# Net spin moment per atom, surface energy and work function computed for films that contain gadolinium

For 9 films that contain gadolinium, the net spin moment per atom, surface energy and work function were calculated with PBE in VASP and are given in the table.

```
crystal,crystal structure,film,net moment per atom (μB),surface energy (J/m²),work function (eV)
GdInN2(11-20),R-3m,5.2 Å,1.74,1.7,3.497
GdPdRuSi2(100),I-4m2,4.1 Å,1.40,1.7,4.142
GdCuAs2(100),P4/nmm,5.9 Å,1.74,1.1,4.302
GdPd2P2(100),I4/mmm,4.1 Å,1.38,1.1,3.959
GdZn(110),CsCl type,5.1 Å,3.87,1.0,3.288
GdN(001),rock salt,5.0 Å,3.50,0.8,2.376
GdTl3(111),Cu3Au type,5.5 Å,1.76,0.5,3.439
GdFe2Sb2(101),I4/mmm,7.5 Å,2.41,0.5,4.590
GdO(110),zinc blende,5.7 Å,3.56,0.5,2.826
```

Among the crystals listed, the net spin moment per atom is largest for GdZn(110) at 3.87 μB and smallest for GdPd2P2(100) at 1.38 μB. The net spin moment per atom mostly decreases as the surface energy increases. An exception is GdZn(110): its surface energy is higher than that of GdTl3(111) (1.0 J/m² against 0.5 J/m²), yet its net spin moment per atom is larger (3.87 μB against 1.76 μB).